Calculations with VASP at the TPSS level supply the lattice parameter c, volume per atom and band gap of the 8 crystals of space group Pmm2 that contain oxygen assembled in the table. The mean atomic mass given in the table is not a calculated result but follows directly from the chemical formula.

```
crystal     mean atomic mass (u)   c (Å)  volume per atom (Å³)  band gap (eV)
MgCdSnO3                      51  5.0151                17.874           0.79
Sr2NbBiO6                     57  5.4230                17.263           1.50
Sr2NbSbO6                     49  5.0554                16.425           0.57
BaSn2PbO6                     68  4.1401                14.137           1.13
ScNbPb2O6                     65  4.2356                13.917           2.43
BaSrZrTiO6                    46  4.1501                13.682           2.49
BaSrHfTiO6                    55  4.1125                13.471           2.54
BaSrTiSnO6                    49  4.0790                13.286           2.79
```

On the whole, the volume per atom and the lattice parameter c rise together: where the volume per atom is larger, the lattice parameter c is usually larger too. A counterexample is provided by MgCdSnO3, whose volume per atom is larger than that of Sr2NbBiO6 (17.874 Å³ against 17.263 Å³) while its lattice parameter c is smaller (5.0151 Å against 5.4230 Å). Of the crystals in the table, Sr2NbBiO6 has the largest lattice parameter c, at 5.4230 Å, while BaSrTiSnO6 has the smallest, at 4.0790 Å. For the 4 crystals that contain barium, the mean lattice parameter c comes to 4.1204 Å, and for the remaining crystals to 4.9323 Å.